**Calculated change in volume per atom and distance to the site's neighbours of point defects in crystals that contain sulfur**

This memo collects calculated change in volume per atom and distance to the site's neighbours for 8 point defects in crystals that contain sulfur. The calculations were run with PET-OMat-S in UPET 0.3.1.

```
crystal	crystal structure	defect	change in volume (%)	mean distance to neighbours (Å)
ZnHgSeS	P3m1	N-doped, cell of 36 atoms	-3.5	2.060
Cd3HgS4	P-43m	Cu-doped, cell of 32 atoms	-2.3	2.330
ZnCd5Se5S	Pm	20% Al	-1.7	2.500
MgCdTeS	P3m1	25% Ag, +1% biaxial strain in the (0001) plane	-0.4	2.684
NiS	NiAs type	8.33% P, −1.5% biaxial strain in the (0001) plane	-0.2	2.254
Zn2SeS	P3m1	Al-doped, cell of 32 atoms	0.2	2.359
PbSnS2	Pmmm	Cl-doped, cell of 24 atoms	2.4	3.126
ZrWS4	Pc	6.25% Sb	2.6	3.040
```

The distance to the site's neighbours and the change in volume per atom mostly move in the same direction. A crystal with a larger distance to the site's neighbours usually also has a larger change in volume per atom. Comparing ZnCd5Se5S with 20% Al with NiS with 8.33% P shows an exception. The distance to the site's neighbours of ZnCd5Se5S with 20% Al is larger (2.500 Å against 2.254 Å), while its change in volume per atom is smaller (-1.7 % against -0.2 %). Splitting the table by whether the crystals contain selenium gives 3 crystals with a mean change in volume per atom of -1.7 %, and a mean of 0.4 % for the rest. Of the crystals in the table, ZrWS4 with 6.25% Sb has the largest change in volume per atom, at 2.6 %, and N-doped ZnHgSeS has the smallest, at -3.5 %.